# Formation energy and minimum direct gap of crystals of space group I4/mmm

This file covers 11 crystals of space group I4/mmm. Their formation energy and minimum direct gap are results of calculations with HSE06 in VASP, not measured values. The mean atomic mass is determined by the formula and is therefore independent of the method used.

```
crystal       formation energy (eV/atom)  mean atomic mass (u)  minimum direct gap (eV)
Ca2HfO4                           −3.278                  46.1                     5.47
Ba2ZrO4                           −3.255                  61.4                     4.82
Sr2SnO4                           −2.468                  51.1                     4.91
Sr2PbO4                           −2.014                  63.8                     3.29
Sr2HfSe4                          −1.807                  95.7                     1.24
Sr2ZnCu2S2O2                      −1.588                  51.5                     2.39
Rb2K2Br2O                         −1.548                  60.7                     2.14
Cs2Rb2Br2O                        −1.480                  87.5                     1.49
MgPb2SeS2                         −0.818                  97.0                     1.79
MgSn2SeS2                         −0.691                  67.5                     1.12
MgGe2SeS2                         −0.547                  52.1                     0.88
```

Crystals with a larger minimum direct gap tend to have a lower formation energy, although the relation is not strict. One case that departs from this is Rb2K2Br2O, whose minimum direct gap of 2.14 eV exceeds the 1.24 eV of Sr2HfSe4, while its formation energy of −1.548 eV/atom is higher than the −1.807 eV/atom of Sr2HfSe4. Of the crystals listed, Ca2HfO4 has the largest minimum direct gap (5.47 eV) and MgGe2SeS2 the smallest (0.88 eV).